## Summary of surface energy and mean nearest-neighbour distance in films that contain arsenic

Here we give calculated surface energy and mean nearest-neighbour distance for 9 films that contain arsenic. All values come from PET-OMat-S runs in UPET 0.3.1.

| crystal | crystal structure | film | surface energy (J/m²) | mean nearest-neighbour distance (Å) |
|---|---|---|---|---|
| ZrAs2(001) | Pnma | 9.0 Å | 1.14 | 2.657 |
| CaAl2GaAs(11-20) | P3m1 | 4.2 Å | 0.65 | 2.639 |
| AlGa4As5(11-20) | R3m | 6.1 Å | 0.62 | 2.473 |
| Ga3SbAsP(11-20) | P3m1 | 8.1 Å | 0.46 | 2.456 |
| Al5SbAs3P(11-20) | R3m | 6.1 Å | 0.68 | 2.453 |
| Al4GaAs5(100) | Imm2 | 4.1 Å | 0.55 | 2.419 |
| LaCo2As2(101) | I4/mmm | 3.8 Å | 0.95 | 2.405 |
| Ga3AsP2(010) | Imm2 | 17.8 Å | 0.73 | 2.390 |
| LiBeAs(100) | P4/nmm | 11.3 Å | 0.60 | 2.379 |

Within this set, mean nearest-neighbour distance and surface energy appear unrelated. The largest mean nearest-neighbour distance in the table belongs to ZrAs2(001) (2.657 Å), the smallest to LiBeAs(100) (2.379 Å).